Listed are 8 crystals of space group P4_2/mmc with their Poisson's ratio, elastic constant C44, density and elastic constant C33, all computed at the r2SCAN level in the unnamed code.

| crystal | Poisson's ratio | C44 (GPa) | density (g/cm³) | C33 (GPa) |
|---|---|---|---|---|
| ReW3 | 0.31 | 107.9 | 19.4 | 611.34 |
| TaW3 | 0.33 | 73.7 | 18.3 | 504.71 |
| NiO | 0.37 | 45.4 | 6.4 | 495.25 |
| PtSe | 0.40 | 18.4 | 10.5 | 271.23 |
| CuO | 0.43 | 9.7 | 6.2 | 388.14 |
| PdSe | 0.43 | 7.7 | 7.0 | 194.46 |
| NiSe | 0.42 | 5.8 | 6.2 | 191.93 |
| SnSe | 0.41 | 4.0 | 5.4 | 135.06 |

As a rule, the elastic constant C44 is higher where the elastic constant C33 is higher. The tendency fails for CuO compared with PtSe: elastic constant C33 388.14 GPa against 271.23 GPa, yet elastic constant C44 9.7 GPa against 18.4 GPa, so its elastic constant C44 is lower despite its higher elastic constant C33.

In the series NiSe 5.8 GPa, PdSe 7.7 GPa, PtSe 18.4 GPa, one element moves down its group and the elastic constant C44 rises at each step. Of the crystals, 4 contain selenium. Their mean elastic constant C44 is 9.0 GPa, against 59.2 GPa for the rest.